# Computed electron affinity, ionisation energy and band gap in sheets that contain silicon

The table below lists the electron affinity, ionisation energy and band gap of 7 sheets that contain silicon, all calculated with HSE06@PBE in GPAW 26.7.0. Structural relaxation had been carried out beforehand with PBE+D3(BJ), and these structures were used without change.

| crystal | form | electron affinity (eV) | ionisation energy (eV) | band gap (eV) |
|---|---|---|---|---|
| Hg2SiO4 | single layer | 3.50 | 8.0 | 4.485 |
| SiS2 | 2 layers | 2.89 | 7.2 | 4.280 |
| Si2CO2 | 2 layers | 3.98 | 7.9 | 3.954 |
| SiP | 2 layers | 3.68 | 5.8 | 2.112 |
| SiSn3S8 | 2 layers | 5.13 | 7.1 | 1.991 |
| SiGe2P3 | 2 layers | 3.84 | 5.3 | 1.412 |
| SiGe5P6 | 2 layers | 3.87 | 5.2 | 1.344 |

On the whole, the band gap is larger where the ionisation energy is higher, although the trend is not strict. Not every pair follows this pattern. Although Si2CO2 has a higher ionisation energy than SiS2, 7.9 eV versus 7.2 eV, its band gap of 3.954 eV is smaller than that of SiS2, which is 4.280 eV.

The band gap ranges from 1.344 eV for SiGe5P6 to 4.485 eV for Hg2SiO4. With ionisation energies of 7.2 eV and 7.1 eV, SiS2 and SiSn3S8 are almost alike in this respect, but their band gaps, 4.280 eV and 1.991 eV, are clearly apart. The 3 crystals that contain phosphorus have a mean band gap of 1.623 eV, compared with 3.678 eV for the rest.